# Effective hole mass, effective electron mass and band gap of crystals that contain oxygen

The table lists effective hole mass, effective electron mass and band gap for 12 crystals that contain oxygen, all computed with SG4 in VASP.

| crystal | structure | hole mass (mₑ) | electron mass (mₑ) | band gap (eV) |
|---|---|---|---|---|
| SiO2 | I-42d | 2.812 | 0.564 | 6.0 |
| Bi2TeO6 | Cmce | 2.698 | 0.455 | 1.4 |
| Cd2GeO4 | I-42d | 1.557 | 0.218 | 1.1 |
| Mg2AlGa3O8 | R-3m | 1.413 | 0.303 | 3.5 |
| Ba2MgO3 | P-3m1 | 1.017 | 0.561 | 2.0 |
| Al3InO4 | Amm2 | 0.947 | 0.966 | 2.1 |
| Ba2GaIn3O8 | P3 | 0.895 | 0.287 | 1.6 |
| Ca2MgO3 | P-3m1 | 0.882 | 0.659 | 3.9 |
| Y3BiSe2O4 | Amm2 | 0.606 | 0.886 | 1.7 |
| YBiSeO2 | Cmcm | 0.563 | 0.546 | 1.5 |
| YBi3Se2O4 | Amm2 | 0.513 | 0.551 | 1.5 |
| MgZnCd2O4 | Amm2 | 0.270 | 0.100 | 0.4 |

A larger band gap usually goes with a larger effective electron mass. Compare SiO2 and Al3InO4: the band gap of SiO2 is larger (6.0 eV against 2.1 eV), while its effective electron mass is smaller (0.564 mₑ against 0.966 mₑ). At 6.0 eV, the band gap of SiO2 is the largest here. The band gap of MgZnCd2O4, 0.4 eV, is the smallest.